Here are 6 crystals of space group P-43m that contain selenium with their Young's modulus, effective hole mass and lattice parameter a. Every value comes from a PBE calculation in GPAW.

\begin{tabular}{lrrr}
\hline
crystal & Young's modulus (GPa) & hole mass (mₑ) & a (Å) \\
\hline
Y4P2Se3 & 18.7 & 0.215 & 6.6135 \\
NaLi4Ag3Se4 & 40.8 & 0.304 & 6.3168 \\
Mg4TeSe3 & 40.3 & 0.483 & 6.1183 \\
Na3Li4AgSe4 & 33.5 & 0.592 & 6.4288 \\
Zn4TeSe3 & 67.0 & 0.200 & 5.8426 \\
Rb4SeS4 & 16.3 & 6.906 & 6.8218 \\
\hline
\end{tabular}

Looking at effective hole mass, the range runs from 0.200 mₑ for Zn4TeSe3 up to 6.906 mₑ for Rb4SeS4. Crystals with a higher Young's modulus tend to have a smaller effective hole mass, though not in every case. Take Mg4TeSe3 and Y4P2Se3: the Young's modulus is higher for Mg4TeSe3 (40.3 GPa against 18.7 GPa), but the effective hole mass is larger (0.483 mₑ against 0.215 mₑ).